# Density and volume per atom of crystals of space group P6_3/mmc

Below are r2SCAN+rVV10 values of density and volume per atom for 12 crystals of space group P6_3/mmc, obtained with VASP. The mean atomic mass is not a calculated result but follows from the formula.

| crystal | density (g/cm³) | volume per atom (Å³) | mean atomic mass (u) |
|---|---|---|---|
| Nb2Al3Ir | 8.23 | 15.437 | 76.5 |
| LuGaO3 | 7.59 | 12.812 | 58.5 |
| GaP | 3.42 | 24.428 | 50.3 |
| HfTe2 | 7.75 | 30.975 | 144.6 |
| TaS2 | 6.98 | 19.424 | 81.7 |
| HfS2 | 6.05 | 22.194 | 80.9 |
| Cr2GaC | 7.13 | 10.809 | 46.4 |
| InBiSb | 8.46 | 29.156 | 148.5 |
| SiC | 2.25 | 14.784 | 20.0 |
| GaTe | 5.39 | 30.420 | 98.7 |
| HfSe2 | 7.36 | 25.288 | 112.1 |
| RbMgBO3 | 4.06 | 11.485 | 28.1 |

The volume per atom is largest for HfTe2, at 30.975 Å³, and smallest for Cr2GaC, at 10.809 Å³. Crystals with a larger volume per atom mostly have a higher mean atomic mass as well. Counter to this, the mean atomic mass of GaP (50.3 u) is lower than that of Nb2Al3Ir (76.5 u), although GaP has the larger volume per atom (24.428 Å³ against 15.437 Å³). Likewise, the larger volume per atom of SiC relative to Cr2GaC (14.784 Å³ vs. 10.809 Å³) coincides with a lower mean atomic mass (20.0 u vs. 46.4 u). Down the group, the volume per atom rises at each step: HfS2 22.194 Å³, HfSe2 25.288 Å³, HfTe2 30.975 Å³. The 3 crystals that contain hafnium have a mean volume per atom of 26.152 Å³, against 18.751 Å³ for the rest.